# Mean nearest-neighbour distance and Debye temperature in crystals that contain germanium

I ran SevenNet-l3i5 calculations in SevenNet on 10 crystals that contain germanium to get their mean nearest-neighbour distance and Debye temperature. The table gives the results.

```
crystal,structure,mean nearest-neighbour distance (Å),elastic Debye temperature (K)
NbW3Si6Ge2,C2/m,2.6433,431
GeSn,zinc blende,2.6583,184
MoSiGe,F222,2.5706,396
Ge2TeS3,R-3m,2.5130,230
TiCo6SiGe5,P6mm,2.4223,423
VSiGe,Fdd2,2.5337,493
Si16Ge3C,P1,2.2636,480
SiGe3,P-4m2,2.4406,320
Ba2HfGeO6,P4/mmm,2.1673,503
SiGe3N4O2,P1,1.7444,540
```

There is a tendency for the mean nearest-neighbour distance to be smaller in crystals whose Debye temperature is higher, but it does not hold for every pair. An exception I find is NbW3Si6Ge2, whose Debye temperature (431 K) is higher than that of Ge2TeS3 (230 K) while its mean nearest-neighbour distance (2.6433 Å) is larger than that of Ge2TeS3 (2.5130 Å).